**Maximum atomic spin moment and gap between filled and empty levels in point defects in crystals that contain aluminium**

We calculated the maximum atomic spin moment and gap between filled and empty levels of 16 point defects in crystals that contain aluminium. The method was r2SCAN. The program was GPAW 26.7.0. The results are collected in the table below.

| crystal | crystal structure | defect | max. spin moment of an atom (μB) | gap between filled and empty levels (eV) |
|---|---|---|---|---|
| Al4GeO8 | C2/m | Al interstitial, cell of 27 atoms | 0.17 | 0.840 |
| YSc3Al2N6 | Cm | 8.33% C | 0.22 | 0.823 |
| Al5AsP4 | I-4 | Al-on-As antisite, cell of 40 atoms | 0.20 | 0.508 |
| Al3As2P | I-4m2 | Al-on-As antisite, cell of 30 atoms | 0.20 | 0.256 |
| Al2SbAs | P3m1 | As-on-Al antisite (site 6 of 6), cell of 48 atoms | 0.00 | 0.237 |
| Al4SbAs3 | Pmm2 | Sb interstitial, cell of 33 atoms | 0.20 | 0.225 |
| AlAs | zinc blende | Al-on-As antisite, cell of 54 atoms | 0.21 | 0.000 |
| AlAgS2 | I-42d | Cd-doped, cell of 32 atoms | 0.05 | 0.000 |
| MnAl2O4 | spinel | Mn vacancy, cell of 27 atoms | 4.08 | 0.000 |
| InAlN2 | P3m1 | 5.56% C | 0.17 | 0.000 |
| AlInAs2 | R3m | As vacancy (next to 3 Al and 1 In), cell of 27 atoms | 0.06 | 0.000 |
| AlP | Pa-3 | P vacancy, cell of 31 atoms | 0.06 | 0.000 |
| AlCuO2 | P6_3/mmc | P-doped, cell of 32 atoms | 0.24 | 0.000 |
| AlF3 | ReO3 type | F interstitial, cell of 33 atoms | 0.61 | 0.000 |
| Al2SiO5 | P-1 | Pb-doped, cell of 32 atoms | 0.28 | 0.000 |
| AlBN2 | R3m | N vacancy (next to 1 Al and 3 B), cell of 27 atoms | 0.04 | 0.000 |

Which crystal has the largest maximum atomic spin moment? The answer is the Mn vacancy in MnAl2O4, with 4.08 μB. The smallest maximum atomic spin moment is found for the As-on-Al antisite in Al2SbAs, with 0.00 μB. The maximum atomic spin moment and the gap between filled and empty levels do not follow each other in any clear way. Knowing one does not tell you the other in this table.